### Table of mean nearest-neighbour distance and surface energy for films with (110) faces

LAMMPS was used with Stillinger-Weber for all entries. The table holds mean nearest-neighbour distance and surface energy. It covers 15 films with (110) faces.

| crystal | crystal structure | film | mean nearest-neighbour distance (Å) | surface energy (J/m²) |
|---|---|---|---|---|
| HgTe(110) | zinc blende | 6.9 Å | 2.797 | 0.422 |
| Cd3SeS2(110) | Cmc2_1 | 18.8 Å | 2.544 | 0.856 |
| CdTe(110) | zinc blende | 6.9 Å | 2.817 | 0.551 |
| ZnTe(110) | zinc blende | 10.9 Å | 2.642 | 0.720 |
| ZnSe(110) | zinc blende | 12.0 Å | 2.455 | 0.950 |
| Cd2SeS(110) | I-42d | 8.4 Å | 2.552 | 0.846 |
| Zn2CdS3(110) | Cmc2_1 | 11.7 Å | 2.377 | 1.063 |
| CdSe(110) | zinc blende | 10.8 Å | 2.619 | 0.781 |
| ZnS(110) | zinc blende | 9.5 Å | 2.340 | 1.192 |
| CdZnS2(110) | I-42d | 7.9 Å | 2.396 | 1.032 |
| GaN(110) | zinc blende | 11.1 Å | 1.954 | 2.416 |
| HgS(110) | zinc blende | 6.3 Å | 2.537 | 0.662 |
| CdS(110) | zinc blende | 16.5 Å | 2.526 | 0.919 |
| HgSe(110) | zinc blende | 10.9 Å | 2.634 | 0.532 |
| HgZnTe2(110) | I-42d | 8.9 Å | 2.684 | 0.560 |

The top value of the surface energy belongs to GaN(110): 2.416 J/m². The bottom value belongs to HgTe(110): 0.422 J/m². The mean nearest-neighbour distance and the surface energy tend to move in opposite directions. A larger mean nearest-neighbour distance usually comes with a lower surface energy. Not every pair fits. Cd2SeS(110) has the larger mean nearest-neighbour distance, 2.552 Å compared with 2.537 Å for HgS(110). Its surface energy, 0.846 J/m², is higher than the 0.662 J/m² of HgS(110).